# Calculated density, volume per atom and formation energy of crystals that contain indium

We calculated the density, volume per atom and formation energy of 21 crystals that contain indium. The method was r2SCAN. The calculations ran in the unnamed code. The column with the mean atomic mass needs no calculation. The formula determines it.

<table>
<tr><th>crystal</th><th>structure</th><th>density (g/cm³)</th><th>volume per atom (Å³)</th><th>formation energy (eV/atom)</th><th>mean atomic mass (u)</th></tr>
<tr><td>Ba2GaIn3O8</td><td>P3</td><td>5.263</td><td>18.41</td><td>-2.06</td><td>58</td></tr>
<tr><td>HfIn2CdO6</td><td>P-6m2</td><td>7.416</td><td>13.81</td><td>-2.00</td><td>62</td></tr>
<tr><td>LaSc3InN5</td><td>Imm2</td><td>5.763</td><td>13.21</td><td>-1.48</td><td>46</td></tr>
<tr><td>InAgSnO4</td><td>Pmc2_1</td><td>7.303</td><td>13.17</td><td>-1.43</td><td>58</td></tr>
<tr><td>YInPt2Bi</td><td>P4/nmm</td><td>11.376</td><td>23.44</td><td>-0.61</td><td>161</td></tr>
<tr><td>Al2In3N5</td><td>R3m</td><td>5.783</td><td>13.45</td><td>-0.58</td><td>47</td></tr>
<tr><td>AlIn2BN4</td><td>I-4</td><td>6.020</td><td>11.15</td><td>-0.57</td><td>40</td></tr>
<tr><td>Al3In3Sb2AsP3</td><td>Amm2</td><td>4.452</td><td>26.01</td><td>-0.40</td><td>70</td></tr>
<tr><td>InAgHg2Se4</td><td>Cm</td><td>6.753</td><td>28.89</td><td>-0.38</td><td>117</td></tr>
<tr><td>In6SbAs3P2</td><td>P31m</td><td>5.325</td><td>28.52</td><td>-0.35</td><td>91</td></tr>
<tr><td>In3SbAsP</td><td>Pmm2</td><td>5.352</td><td>29.58</td><td>-0.31</td><td>95</td></tr>
<tr><td>Al2In2SbAs5</td><td>R3m</td><td>4.749</td><td>27.27</td><td>-0.27</td><td>78</td></tr>
<tr><td>Ga2In2Sb3As</td><td>R3m</td><td>5.510</td><td>30.49</td><td>-0.22</td><td>101</td></tr>
<tr><td>In5AsP2N2</td><td>Cm</td><td>5.685</td><td>21.59</td><td>-0.15</td><td>74</td></tr>
<tr><td>GaIn2Sb3</td><td>P-3m1</td><td>6.903</td><td>26.65</td><td>0.00</td><td>111</td></tr>
<tr><td>In9Pb</td><td>C2</td><td>7.637</td><td>26.97</td><td>0.00</td><td>124</td></tr>
<tr><td>In2Ni3Ag</td><td>P6/mmm</td><td>8.523</td><td>16.68</td><td>0.05</td><td>86</td></tr>
<tr><td>InBi</td><td>NiAs type</td><td>8.694</td><td>30.92</td><td>0.05</td><td>162</td></tr>
<tr><td>GaIn</td><td>CsCl type</td><td>6.819</td><td>22.47</td><td>0.12</td><td>92</td></tr>
<tr><td>InBi</td><td>R-3m</td><td>9.108</td><td>29.52</td><td>0.13</td><td>162</td></tr>
<tr><td>In2Cu3Ag</td><td>P3m1</td><td>8.825</td><td>16.56</td><td>0.20</td><td>88</td></tr>
</table>

As a rule, a higher mean atomic mass goes with a larger volume per atom in this table. An exception is YInPt2Bi. Its mean atomic mass of 161 u is higher than the 91 u of In6SbAs3P2. Its volume per atom of 23.44 Å³ is smaller than the 28.52 Å³ of In6SbAs3P2. In9Pb and In3SbAsP also depart from the tendency: In9Pb has the higher mean atomic mass (124 u against 95 u), yet its volume per atom is smaller (26.97 Å³ against 29.58 Å³). Split the table into two groups. The 4 crystals that contain nitrogen have a mean volume per atom of 14.85 Å³. The rest have a mean of 24.08 Å³.